We calculated the outward shift of the neighbours and maximum gap near the Fermi level of 6 carbon vacancies with PBE, running the unnamed code, and the values are set out in the table below.

```
crystal,crystal structure,defect,mean outward shift of neighbours (Å),max. gap near the Fermi level (eV)
Si4SnC5,R3m,"C vacancy (site 4 of 5), cell of 29 atoms",-0.098,1.26
GeC,wurtzite,"C vacancy, cell of 47 atoms",-0.046,0.97
SiC,zinc blende,"C vacancy, cell of 53 atoms",0.018,1.41
ScAl3C3,P6_3/mmc,"C vacancy (3-fold site), cell of 55 atoms",0.101,0.44
C,diamond,"C vacancy, cell of 53 atoms",0.126,2.08
FeAgC2O6,R-3,"C vacancy, cell of 29 atoms",0.353,0.49
```

Among the crystals of the table, the C vacancy in FeAgC2O6 had the largest outward shift of the neighbours, at 0.353 Å, and the C vacancy in Si4SnC5 the smallest, at -0.098 Å. No clear relation between the maximum gap near the Fermi level and the outward shift of the neighbours appeared in this table.